The formation energy and band gap of 6 crystals that contain sulfur were determined by PBE calculations in Quantum ESPRESSO 7.5 and are presented below.

| crystal | structure | formation energy (eV/atom) | band gap (eV) |
|---|---|---|---|
| Zr3HfS8 | Pmmm | −1.2774 | 0.0 |
| Mg5Te2S3 | R3m | −1.1478 | 1.3 |
| V2SiS2N2 | P-6m2 | −0.8279 | 0.0 |
| Zn2Cd3S5 | R3m | −0.6822 | 1.2 |
| NaSbSeS | R3m | −0.6401 | 0.8 |
| Ge4Se3S | Pm-3m | −0.2025 | 0.0 |

No consistent trend connects the band gap with the formation energy in the present data. Of all entries, Ge4Se3S shows the highest formation energy, −0.2025 eV/atom, whereas the formation energy of Zr3HfS8, −1.2774 eV/atom, is the lowest.